The table lists the band gaps of 19 crystals that contain lead, calculated with LDA in Quantum ESPRESSO. All structures were taken from an earlier relaxation with r2SCAN. Mean atomic mass follows from the formula alone and is not a result of the calculations.

| crystal | mean atomic mass (u) | band gap (eV) |
|---|---|---|
| SrPt2PbO6 (P-6m2) | 78 | 0.89 |
| ZrTiPb2O6 (Fm-3m) | 65 | 2.33 |
| PbTe (rock salt) | 167 | 0.69 |
| Si5Ge6Pb (P3m1) | 65 | 0.00 |
| Si2Ge3SnPbC (Pmm2) | 76 | 0.00 |
| ZrHfPb2O6 (Amm2) | 78 | 2.59 |
| Pb2SeS (R-3m) | 131 | 0.28 |
| Cd4PbSe2S3 (I4mm) | 91 | 0.00 |
| BaHfSnPbO6 (P4/mmm) | 74 | 1.93 |
| GePb4C3 (Amm2) | 117 | 0.00 |
| PbHBrO (Pnma) | 76 | 2.97 |
| Hg2Pb4SeS5 (P3m1) | 122 | 0.16 |
| HfSi2PbO8 (P3) | 47 | 1.78 |
| BaHf2PbO6 (P4/mmm) | 80 | 3.39 |
| Si6GeSn2PbC6 (Pm) | 47 | 0.00 |
| Li2MgPb (P6_3/mmc) | 61 | 0.00 |
| SiPb2 (Imm2) | 147 | 0.00 |
| CdPbSeS (P3m1) | 108 | 0.39 |
| ZrSn2PbO6 (Fm-3m) | 63 | 1.78 |

Splitting the table by whether the crystals contain oxygen gives a mean band gap of 2.21 eV for those 8 and 0.14 eV for the others. Knowing the mean atomic mass of a crystal in this table says little about its band gap.